Table of birefringence, electronic permittivity and minimum optical phonon frequency for crystals of three elements

Each of the 9 crystals of three elements in this table comes with its birefringence, electronic permittivity and minimum optical phonon frequency, as calculated with PBE in the unnamed plane-wave code.

```
crystal                    birefringence, extraordinary less ordinary index  electronic relative permittivity  min. optical phonon at Γ (cm⁻¹)
KNbO3 (P4mm)                                                         -0.324                              5.34                           -117.5
KSn2Cl5 (I4/mcm)                                                     -0.284                              3.88                            -32.8
ScAgO2 (P6_3/mmc)                                                    -0.083                              5.89                             40.8
LiAlO2 (R-3m)                                                        -0.059                              3.10                            230.8
Na3VO4 (I-42m)                                                       -0.003                              2.64                            136.2
Na3TaSe4 (I-43m)                                                      0.000                              5.59                             55.7
HfPtSi (half-Heusler)                                                 0.000                             15.65                            177.0
TiSiO4 (F-43m)                                                        0.000                              2.60                             25.4
HfPbO3 (cubic perovskite)                                             0.000                              6.62                           -110.5
```

Of all the crystals here, HfPtSi has the highest electronic permittivity (15.65) and TiSiO4 the lowest (2.60). There is no clear trend linking birefringence and electronic permittivity among these crystals. Split the table in two. The 6 crystals that contain oxygen average 4.37 in electronic permittivity, the others 8.37.

A quick word on reading the table: a negative number in the phonon frequency column stands for an imaginary frequency. That means the structure is not stable in the form shown here.